The table lists the maximum atomic spin moment and maximum gap near the Fermi level of 8 point defects in crystals that contain lithium, as calculated with r2SCAN in VASP. Relaxation of the crystal structures had been carried out with PBEsol before these calculations.

\begin{tabular}{lrrrr}
\hline
crystal & crystal structure & defect & max. spin moment of an atom (μB) & max. gap near the Fermi level (eV) \\
\hline
LiCl & rock salt & Cl vacancy, cell of 31 atoms & 0.008 & 4.348 \\
LiInO2 & I4\_1/amd & Li-on-In antisite, +1.2\% biaxial strain in the (001) plane, cell of 32 atoms & 0.208 & 2.514 \\
Li2TiSiO5 & P4/nmm & Bi-doped, cell of 36 atoms & 0.219 & 1.474 \\
RbLiSe & P4/nmm & H interstitial, cell of 25 atoms & 0.291 & 2.306 \\
Li3N & P6/mmm & Li vacancy (2-fold site), cell of 31 atoms & 0.346 & 1.036 \\
Li3BN2 & I4\_1/amd & B vacancy, cell of 23 atoms & 0.347 & 1.311 \\
Li2TaSbO6 & R3 & Sb vacancy, cell of 39 atoms & 0.865 & 1.786 \\
LiHS & Pmc2\_1 & 12.5\% Mn & 3.886 & 1.299 \\
\hline
\end{tabular}

A larger maximum atomic spin moment is in general accompanied by a smaller maximum gap near the Fermi level. The tendency is not followed by the Sb vacancy in Li2TaSbO6 and the Li vacancy in Li3N. Although the maximum atomic spin moment of the Sb vacancy in Li2TaSbO6 is larger (0.865 μB against 0.346 μB), its maximum gap near the Fermi level is larger than that of the Li vacancy in Li3N (1.786 eV against 1.036 eV). Among the crystals listed, the Cl vacancy in LiCl has the largest maximum gap near the Fermi level, at 4.348 eV, and the Li vacancy in Li3N the smallest, at 1.036 eV.